The table lists electron affinity, ionisation energy and band gap for 6 films that contain selenium, calculated with PBEsol+D3(BJ) in VASP. Before these runs, each structure was relaxed with PBEsol.

\begin{tabular}{lrrrrr}
\hline
crystal & crystal structure & film & electron affinity (eV) & ionisation energy (eV) & band gap (eV) \\
\hline
K4TeSe(11-20) & R-3m & 11.1 Å & 1.944 & 3.8 & 1.8 \\
MgZnSe2(11-20) & R3m & 10.2 Å & 3.755 & 5.9 & 2.1 \\
Na2Li2TeSe(11-20) & R3m & 4.7 Å & 2.018 & 4.4 & 2.4 \\
CdSe(10-10) & wurtzite & 11.2 Å & 4.541 & 5.7 & 1.1 \\
BaSeS3(001) & P2\_1/m & 13.6 Å & 3.907 & 4.9 & 1.0 \\
Sb4Te3Se3(010) & C2/m & 8.3 Å & 4.083 & 4.9 & 0.8 \\
\hline
\end{tabular}

Band gap tends to be smaller where electron affinity is larger. MgZnSe2(11-20) and K4TeSe(11-20) go against this: MgZnSe2(11-20) has the larger electron affinity (3.755 eV against 1.944 eV) but the larger band gap (2.1 eV against 1.8 eV). The largest band gap belongs to Na2Li2TeSe(11-20) (2.4 eV), the smallest band gap to Sb4Te3Se3(010) (0.8 eV).